### Table of mean nearest-neighbour distance and surface energy: films that contain sulfur

Each row gives the calculated mean nearest-neighbour distance and surface energy of one of 17 films that contain sulfur (PET-OMat-S, UPET).

<table>
<tr><th>crystal</th><th>crystal structure</th><th>film</th><th>mean nearest-neighbour distance (Å)</th><th>surface energy (J/m²)</th></tr>
<tr><td>BaS(110)</td><td>rock salt</td><td>11.2 Å</td><td>3.12</td><td>0.656</td></tr>
<tr><td>Ca3Se2S(11-20)</td><td>P-6m2</td><td>10.2 Å</td><td>2.82</td><td>0.705</td></tr>
<tr><td>Cd2SeS(11-20)</td><td>R-3m</td><td>6.0 Å</td><td>2.73</td><td>0.580</td></tr>
<tr><td>SnPbSeS(11-20)</td><td>R3m</td><td>8.5 Å</td><td>2.72</td><td>0.174</td></tr>
<tr><td>ScTlS2(11-20)</td><td>P6_3/mmc</td><td>9.3 Å</td><td>2.64</td><td>0.486</td></tr>
<tr><td>CsGaS2(001)</td><td>C2/c</td><td>8.3 Å</td><td>2.57</td><td>0.327</td></tr>
<tr><td>Cd5Se4S(100)</td><td>Imm2</td><td>4.3 Å</td><td>2.56</td><td>0.224</td></tr>
<tr><td>NaSbSeS(11-20)</td><td>R3m</td><td>4.1 Å</td><td>2.56</td><td>0.109</td></tr>
<tr><td>CdHgSeS(11-20)</td><td>P3m1</td><td>6.4 Å</td><td>2.55</td><td>0.203</td></tr>
<tr><td>MgCdS2(11-20)</td><td>R3m</td><td>6.1 Å</td><td>2.43</td><td>0.480</td></tr>
<tr><td>NaCr2S4(110)</td><td>P2/m</td><td>14.9 Å</td><td>2.39</td><td>0.360</td></tr>
<tr><td>Zn2CdHgS4(11-20)</td><td>P3m1</td><td>8.0 Å</td><td>2.38</td><td>0.233</td></tr>
<tr><td>Mg2Zn2CdS5(11-20)</td><td>R3m</td><td>7.9 Å</td><td>2.36</td><td>0.405</td></tr>
<tr><td>Zr2CS(11-20)</td><td>P6_3/mmc</td><td>8.6 Å</td><td>2.33</td><td>2.056</td></tr>
<tr><td>CdZnS2(11-20)</td><td>R3m</td><td>3.9 Å</td><td>2.33</td><td>0.263</td></tr>
<tr><td>Zn4SeS3(11-20)</td><td>P3m1</td><td>3.8 Å</td><td>2.29</td><td>0.267</td></tr>
<tr><td>Li3PS4(100)</td><td>I-42m</td><td>11.2 Å</td><td>2.17</td><td>0.440</td></tr>
</table>

The mean nearest-neighbour distance is largest for BaS(110), at 3.12 Å, and smallest for Li3PS4(100), at 2.17 Å. These data show no clear trend of surface energy with mean nearest-neighbour distance. Similar in mean nearest-neighbour distance, at 2.36 Å and 2.33 Å, Mg2Zn2CdS5(11-20) and Zr2CS(11-20) differ clearly in surface energy, at 0.405 J/m² and 2.056 J/m².